For 20 point defects in crystals that contain phosphorus, the outward shift of the neighbours and maximum shift of a host atom shown below come from calculations with MACE-MPA-0, run in MACE.

\begin{tabular}{lrrrr}
\hline
crystal & crystal structure & defect & mean outward shift of neighbours (Å) & max. shift of a host atom (Å) \\
\hline
SiGe5AsP5 & – & As-on-P antisite (site 3 of 5), sheet, cell of 36 atoms & 0.01 & 0.07 \\
Ga6AsP5 & P3m1 & As-on-P antisite (site 2 of 5), cell of 36 atoms & 0.07 & 0.07 \\
GaP & R-3m & Ga-on-P antisite, cell of 28 atoms & 0.07 & 0.07 \\
Al4Sb2AsP & R3m & As-on-P antisite, cell of 32 atoms & 0.06 & 0.07 \\
YPO4 & I4\_1/amd & Y vacancy, cell of 35 atoms & 0.06 & 0.09 \\
Mg2PCl & P3m1 & Cl vacancy, cell of 35 atoms & 0.09 & 0.10 \\
InPt5P & P4/mmm & Pt vacancy (12-fold site), cell of 27 atoms & -0.04 & 0.11 \\
AlGa2InP4 & Cm & In-on-Al antisite, cell of 32 atoms & 0.13 & 0.14 \\
GaIn4P5 & R3m & In vacancy (site 4 of 4), cell of 29 atoms & -0.20 & 0.23 \\
AlInP2 & R3m & P-on-In antisite, cell of 28 atoms & -0.16 & 0.23 \\
AlGa4InP6 & P3m1 & Ga vacancy (site 1 of 4), cell of 35 atoms & -0.12 & 0.24 \\
Al2In3As3P2 & R3m & In-on-P antisite (next to 1 Al and 3 In), cell of 30 atoms & 0.19 & 0.24 \\
Ga2InP3 & I-4m2 & In vacancy, cell of 29 atoms & -0.23 & 0.24 \\
GaIn2P3 & P3m1 & In-on-P antisite (next to 4 In), +0.5\% biaxial strain in the (0001) plane, cell of 24 atoms & 0.18 & 0.24 \\
Al6As5P & P3m1 & Al vacancy (site 1 of 6), cell of 35 atoms & -0.27 & 0.28 \\
BaPd2AsP & P4/mmm & Pd-on-P antisite, cell of 30 atoms & -0.06 & 0.33 \\
LiP5 & Pna2\_1 & P vacancy (site 1 of 5), cell of 23 atoms & 0.29 & 0.58 \\
Mg2P2O7 & C2/m & Mg vacancy, cell of 32 atoms & 0.38 & 0.77 \\
FeNiP & P-62m & Ni-on-P antisite (next to 6 Fe and 3 Ni), cell of 27 atoms & 0.08 & 0.90 \\
Al2In3SbP4 & Cm & P vacancy (site 3 of 4), cell of 29 atoms & -0.30 & 1.60 \\
\hline
\end{tabular}

Looking at outward shift of the neighbours alone, the Mg vacancy in Mg2P2O7 leads with 0.38 Å, and the P vacancy in Al2In3SbP4 trails with −0.30 Å. No clear pattern links maximum shift of a host atom and outward shift of the neighbours among these crystals.